Table lists 9 point defects in crystals that contain oxygen with maximum atomic spin moment and maximum gap near the Fermi level, calculated with LDA in VASP 6.6.1. Before the runs, all structures had been relaxed with PBE.

| crystal | crystal structure | defect | max. spin moment of an atom (μB) | max. gap near the Fermi level (eV) |
|---|---|---|---|---|
| LaYTa2O8 | P2 | W-doped, cell of 24 atoms | 0.6 | 3.044 |
| ZrHfGe2O8 | I-4 | Ge vacancy (site 1 of 2), cell of 23 atoms | 0.6 | 3.286 |
| BaO2 | I4/mmm | 10% Cl | 0.4 | 1.948 |
| ScAlGa2O6 | R3 | Ga vacancy (site 2 of 2), cell of 39 atoms | 0.4 | 3.650 |
| GaBiO3 | R3c | 16.7% N | 0.3 | 2.122 |
| MgZnO2 | Pmn2_1 | Mg vacancy, cell of 31 atoms | 0.3 | 1.929 |
| AlGaO3 | R-3 | Pb-doped, cell of 40 atoms | 0.2 | 1.682 |
| PbO | – | Pb vacancy, sheet, cell of 35 atoms | 0.1 | 2.349 |
| Sr2VGaO6 | Fm-3m | Ga-on-V antisite, cell of 40 atoms | 0.0 | 1.356 |

In most rows a larger maximum gap near the Fermi level goes with a larger maximum atomic spin moment. The Pb vacancy in PbO and the Mg vacancy in MgZnO2 go against the trend. Maximum gap near the Fermi level: 2.349 eV and 1.929 eV. Maximum atomic spin moment: 0.1 μB and 0.3 μB, so the maximum atomic spin moment of the Pb vacancy in PbO is smaller. Mean maximum atomic spin moment: 0.2 μB for the 4 crystals that contain gallium, 0.4 μB for the others.